The table below lists the formation energy and basal-plane lattice thermal conductivity at 300 K of 18 crystals of space group P3m1, as calculated with PET-OMat-S in UPET.

```
crystal      formation energy (eV/atom)  basal-plane lattice thermal conductivity at 300 K (W/(m K))
Al3GaIn2Sb6                       -0.11                                                        10.77
SrMg2AsP                          -0.96                                                         5.37
Al2GaAs2P                         -0.47                                                        33.87
ScInN2                            -0.83                                                        67.35
AlGaInAs3                         -0.32                                                        17.42
MgZnSe2                           -0.97                                                        11.58
GaAl3N4                           -1.22                                                       168.44
GaBPN                             -0.42                                                       119.52
Al5InN6                           -1.15                                                       117.01
MgZn3Se4                          -0.84                                                        11.29
AlGaInSb3                         -0.11                                                        10.88
YScAlN3                           -1.52                                                         6.37
AlIn5As3P3                        -0.26                                                        21.04
In2SbAs                           -0.15                                                         8.34
Al3Ga2InP6                        -0.47                                                        33.86
Al5InSb6                          -0.13                                                        15.34
Zn3Te2S                           -0.53                                                         4.94
GaInBP3                           -0.03                                                         6.96
```

The basal-plane lattice thermal conductivity at 300 K and the formation energy of these crystals do not appear to be related in any clear way. At 168.44 W/(m K), the basal-plane lattice thermal conductivity at 300 K of GaAl3N4 is the highest in this set. That of Zn3Te2S, at 4.94 W/(m K), is the lowest.